# Results on density of states near the Fermi level, mean nearest-neighbour distance and net spin moment per atom for films that contain silver

Listed below are the density of states near the Fermi level, mean nearest-neighbour distance and net spin moment per atom of 6 films that contain silver. All values are calculated, with PBE as the method and the unnamed code as the program.

| crystal | crystal structure | film | DOS within 0.2 eV of the Fermi level (states/eV per atom) | mean nearest-neighbour distance (Å) | net moment per atom (μB) |
|---|---|---|---|---|---|
| Ni2AgAu(010) | C2/m | 8.3 Å | 1.1 | 2.55 | 0.243 |
| CoAg(11-20) | R-3m | 8.1 Å | 1.1 | 2.51 | 0.879 |
| Co2CuAg(110) | P4mm | 3.8 Å | 0.9 | 2.43 | 0.954 |
| TiAgGe(10-10) | – | 12 Å, Ag at the surface | 0.8 | 2.61 | 0.127 |
| Ti3Ag2PdGe3(10-10) | – | 12 Å, Pd at the surface | 0.8 | 2.57 | 0.136 |
| Co5Ag2(0001) | – | 14 Å, Ag at the surface | 0.8 | 2.46 | 1.130 |

The mean nearest-neighbour distance ranges from 2.43 Å for Co2CuAg(110) to 2.61 Å for TiAgGe(10-10). Crystals with a larger mean nearest-neighbour distance tend to have a smaller net spin moment per atom, although the relation is not strict. This does not hold for Co5Ag2(0001) and Co2CuAg(110). The mean nearest-neighbour distance is 2.46 Å for Co5Ag2(0001) and 2.43 Å for Co2CuAg(110), while the net spin moment per atom is 1.130 μB and 0.954 μB, so the net spin moment per atom of Co5Ag2(0001) is larger.